What the table holds is the distance to the site's neighbours and maximum gap near the Fermi level of 9 point defects in crystals that contain selenium, and every value comes from an r2SCAN+rVV10 calculation run in the unnamed plane-wave code.

<table>
<tr><th>crystal</th><th>crystal structure</th><th>defect</th><th>mean distance to neighbours (Å)</th><th>max. gap near the Fermi level (eV)</th></tr>
<tr><td>AlGa7Se5S3</td><td>P3m1</td><td>Ge-doped, cell of 48 atoms</td><td>2.471</td><td>0.6</td></tr>
<tr><td>Zn2SeS</td><td>P3m1</td><td>11.1% I, +1% biaxial strain in the (0001) plane</td><td>2.774</td><td>2.0</td></tr>
<tr><td>CuBSe2</td><td>I-42d</td><td>I-doped, cell of 32 atoms</td><td>2.454</td><td>0.7</td></tr>
<tr><td>HgSe</td><td>P3_221</td><td>Ni-doped, cell of 24 atoms</td><td>2.349</td><td>0.2</td></tr>
<tr><td>Mo3TeSeS4</td><td>Cm</td><td>Br-doped, cell of 45 atoms</td><td>2.595</td><td>0.9</td></tr>
<tr><td>Ge7SnSe8</td><td>Cm</td><td>Cl-doped, cell of 32 atoms</td><td>2.857</td><td>0.9</td></tr>
<tr><td>W4Te3Se5</td><td>Pm</td><td>Ta-doped, cell of 24 atoms</td><td>2.625</td><td>0.9</td></tr>
<tr><td>WMoSe2S2</td><td>P-6m2</td><td>Sb-doped, cell of 24 atoms</td><td>2.559</td><td>0.3</td></tr>
<tr><td>Ge4TeSeS2</td><td>Pm</td><td>12.5% N</td><td>1.922</td><td>0.5</td></tr>
</table>

Of all the crystals here, Cl-doped Ge7SnSe8 gives the largest distance to the site's neighbours, 2.857 Å, and Ge4TeSeS2 with 12.5% N the smallest distance to the site's neighbours, 1.922 Å. Broadly, crystals with a larger maximum gap near the Fermi level also have a larger distance to the site's neighbours, though not every pair follows this. Not every pair fits. With 0.7 eV, I-doped CuBSe2 has a larger maximum gap near the Fermi level than Sb-doped WMoSe2S2 (0.3 eV), and still its distance to the site's neighbours of 2.454 Å is smaller than that of Sb-doped WMoSe2S2, 2.559 Å.